For 6 crystals that contain aluminium, the table gives the volume per atom and formation energy as calculated with r2SCAN in GPAW 26.7.0.

```
crystal               volume per atom (Å³)  formation energy (eV/atom)
ScZn4AlO7 (P6_3/mmc)                 11.26                     -2.3648
ZrAlCN (R3m)                         10.98                     -0.9302
TiAl9Ni2Pt3 (R3)                     15.78                     -0.6676
AlPd3 (Cu3Au type)                   14.62                     -0.6004
TiAlPt4 (F-43m)                      16.50                     -0.3820
Al3BSb2As2 (Amm2)                    23.36                     -0.1285
```

In the table, the largest volume per atom belongs to Al3BSb2As2 (23.36 Å³) and the smallest volume per atom to ZrAlCN (10.98 Å³). A larger volume per atom mostly goes with a higher formation energy. The tendency does not hold for ScZn4AlO7 and ZrAlCN: the volume per atom of ScZn4AlO7 is larger (11.26 Å³ against 10.98 Å³), but its formation energy, -2.3648 eV/atom, is lower than that of ZrAlCN, -0.9302 eV/atom.